Each row is one of 8 point defects in crystals that contain germanium. The columns give the maximum atomic spin moment and maximum gap near the Fermi level. These are calculated values, obtained with mBJ in VASP 6.6.1. Before these calculations, all structures had been relaxed with r2SCAN.

| crystal | crystal structure | defect | max. spin moment of an atom (μB) | max. gap near the Fermi level (eV) |
|---|---|---|---|---|
| GeO2 | Pbcn | N-doped, cell of 24 atoms | 0.66 | 3.84 |
| Si5GeN8 | I-4 | Bi-doped, cell of 56 atoms | 0.17 | 2.30 |
| Si3Ge3N8 | Imm2 | B-doped, cell of 28 atoms | 0.25 | 2.32 |
| Si2GeN4 | R3m | C-doped, cell of 28 atoms | 0.39 | 2.19 |
| Ge2SnN4 | P2_1/m | Al-doped, cell of 28 atoms | 0.56 | 1.23 |
| Mg2TiGeO6 | R3 | Cu interstitial, cell of 41 atoms | 0.61 | 0.88 |
| GeBi2O5 | Cmc2_1 | Sb-doped, cell of 32 atoms | 0.23 | 1.36 |
| GeC | zinc blende | C vacancy, cell of 31 atoms | 0.20 | 1.35 |

Among these crystals, the maximum gap near the Fermi level of N-doped GeO2 is largest, at 3.84 eV. The maximum gap near the Fermi level of the Cu interstitial in Mg2TiGeO6 is smallest, at 0.88 eV. Knowing the maximum gap near the Fermi level of a crystal here does not help predict its maximum atomic spin moment.